Each row holds one of 6 point defects in crystals that contain sulfur, with its outward shift of the neighbours and maximum shift of a host atom as calculated by SevenNet-0 in SevenNet 0.13.0.

```
crystal,crystal structure,defect,mean outward shift of neighbours (Å),max. shift of a host atom (Å)
Lu3ScS4,Pm-3m,"S vacancy (next to 6 Lu), cell of 31 atoms",-0.1,0.07
InAgS2,I-42d,"In-on-Ag antisite, cell of 32 atoms",0.0,0.11
Nb4GaS8,F-43m,"Nb vacancy, cell of 25 atoms",0.0,0.11
B2CS,R3m,"S-on-C antisite, cell of 28 atoms",0.3,0.31
MgMnS2,Cm,"Mg vacancy, cell of 31 atoms",0.1,1.02
VS2O8,R3,"O vacancy (site 3 of 8), cell of 32 atoms",0.6,1.53
```

The O vacancy in VS2O8 has the largest maximum shift of a host atom in the table, at 1.53 Å, and the S vacancy in Lu3ScS4 has the smallest, at 0.07 Å. A larger maximum shift of a host atom generally goes with a larger outward shift of the neighbours in this table. The Mg vacancy in MgMnS2 and the S-on-C antisite in B2CS run against this tendency: the Mg vacancy in MgMnS2 has the larger maximum shift of a host atom (1.02 Å against 0.31 Å), yet its outward shift of the neighbours is smaller (0.1 Å against 0.3 Å).